We report the surface energy and mean nearest-neighbour distance of 10 films with (11-20) faces, calculated at the PET-OMAD-S level with UPET 0.3.1.

```
crystal             crystal structure    film  surface energy (J/m²)  mean nearest-neighbour distance (Å)
GaAuTeSe(11-20)                   R3m   4.3 Å                   0.08                               2.4796
Zn3Te2Se(11-20)                  P3m1   8.5 Å                   0.30                               2.4950
WMoN2(11-20)                    P-6m2   8.5 Å                   2.04                               2.0962
Zn4HgTe2Se3(11-20)                R3m   6.2 Å                   0.26                               2.4787
Si4GeC(11-20)                    P3m1   5.4 Å                   0.88                               2.1221
CdCN2(11-20)                     R-3m   8.8 Å                   0.47                               1.4863
GaCuSeS(11-20)                   P3m1   3.9 Å                   0.21                               2.2622
CsCd4P3(11-20)                   R-3m  10.9 Å                   0.46                               2.6877
HfB2(11-20)                    P6/mmm   4.7 Å                   3.47                               1.9839
TaNbC2(11-20)                    R-3m   6.3 Å                   3.36                               2.1071
```

As a general tendency, the mean nearest-neighbour distance is smaller in crystals whose surface energy is higher. CsCd4P3(11-20) and GaCuSeS(11-20) go against this trend: CsCd4P3(11-20) has the higher surface energy of the two (0.46 J/m² against 0.21 J/m²), yet its mean nearest-neighbour distance is larger (2.6877 Å against 2.2622 Å). The mean nearest-neighbour distance ranges from 1.4863 Å for CdCN2(11-20) to 2.6877 Å for CsCd4P3(11-20).